This section reports the lattice parameter b and volume per atom of 9 crystals of space group Fddd that contain selenium. The values were calculated with VASP, using PBEsol.

| crystal | b (Å) | volume per atom (Å³) |
|---|---|---|
| Cs2NbCuSe4 | 14.47 | 32.58 |
| K2VAgSe4 | 13.18 | 27.71 |
| Ag2SeO4 | 11.29 | 14.50 |
| Cs2Pd3Se4 | 11.19 | 28.31 |
| Rb2Pd3Se4 | 11.08 | 26.34 |
| K2Pd3Se4 | 10.94 | 24.86 |
| AgAuSe | 10.35 | 21.95 |
| Na2SeO4 | 10.17 | 14.02 |
| Na2Pd3Se4 | 10.15 | 21.96 |

A broad positive relation between lattice parameter b and volume per atom is observed: a larger lattice parameter b mostly goes with a larger volume per atom. A counterexample is Ag2SeO4, whose lattice parameter b (11.29 Å) is larger than that of K2Pd3Se4 (10.94 Å) but whose volume per atom (14.50 Å³) is smaller than the value for K2Pd3Se4 (24.86 Å³). In Na2Pd3Se4 21.96 Å³, K2Pd3Se4 24.86 Å³, Rb2Pd3Se4 26.34 Å³, Cs2Pd3Se4 28.31 Å³, where one element is exchanged for successive members of the same group, the volume per atom grows from each compound to the next.